## Memo on volume per atom and density of crystals of space group P3m1 that contain tin

I ran GFN1-xTB calculations in tblite for 11 crystals of space group P3m1 that contain tin and collected their volume per atom and density in the table below. The column with the mean atomic mass comes from the formula alone.

```
crystal    volume per atom (Å³)  mean atomic mass (u)  density (g/cm³)
Si12SnC3                 18.023                  30.7             2.83
Si5Sn                    23.384                  43.2             3.07
Si4Ge3Sn                 23.969                  56.1             3.89
Si7Sn5                   26.117                  65.8             4.19
Si2Ge5Sn                 24.608                  67.3             4.54
SiGe2Sn                  25.554                  73.0             4.74
SiGeSn                   26.125                  73.1             4.65
Si3Ge9Sn4                25.788                  75.8             4.88
SiGe5Sn2                 25.975                  78.6             5.02
Si7Sn9                   28.192                  79.1             4.66
SiSn2                    29.762                  88.5             4.94
```

I find the highest density for SiGe5Sn2, 5.02 g/cm³, and the lowest density for Si12SnC3, 2.83 g/cm³. I see a tendency for the density to follow the mean atomic mass: where the mean atomic mass is higher, the density is mostly higher too. Not every crystal fits. Compared with Si3Ge9Sn4, Si7Sn9 has a higher mean atomic mass (79.1 u versus 75.8 u) but a lower density (4.66 g/cm³ versus 4.88 g/cm³). I attribute the lower density of Si7Sn9 to volume per atom alone. At 28.192 Å³ against 25.788 Å³ for Si3Ge9Sn4, the extra room more than offsets the heavier atoms. Mean density: 4.62 g/cm³ for the 6 crystals that contain germanium, 3.94 g/cm³ for the others.